The entries of the following table give the elastic constant C13 and mean nearest-neighbour distance of 8 crystals that contain silicon, as computed with GFN1-xTB in tblite.

| crystal | C13 (GPa) | mean nearest-neighbour distance (Å) |
|---|---|---|
| Si9Sn (I-4m2) | 62.4 | 2.434 |
| Si5Ge2SnC4 (P3m1) | 79.5 | 2.008 |
| Si4GeSn (I-4m2) | 63.0 | 2.447 |
| Si5CN8 (I-4) | 179.7 | 1.674 |
| TiSi5N8 (R-3m) | 136.7 | 1.835 |
| TaSi3Ge4 (P-4m2) | 75.1 | 2.431 |
| Si5Ge7 (P3) | 40.5 | 2.457 |
| Si5PbC6 (P3m1) | 77.8 | 1.942 |

On the whole, the elastic constant C13 runs against the mean nearest-neighbour distance, with crystals of larger mean nearest-neighbour distance mostly showing a lower elastic constant C13. Comparing Si5Ge2SnC4 with Si5PbC6 shows a departure from the tendency: Si5Ge2SnC4 has the larger mean nearest-neighbour distance (2.008 Å versus 1.942 Å) but the higher elastic constant C13 (79.5 GPa versus 77.8 GPa). The mean nearest-neighbour distance ranges from 1.674 Å for Si5CN8 to 2.457 Å for Si5Ge7.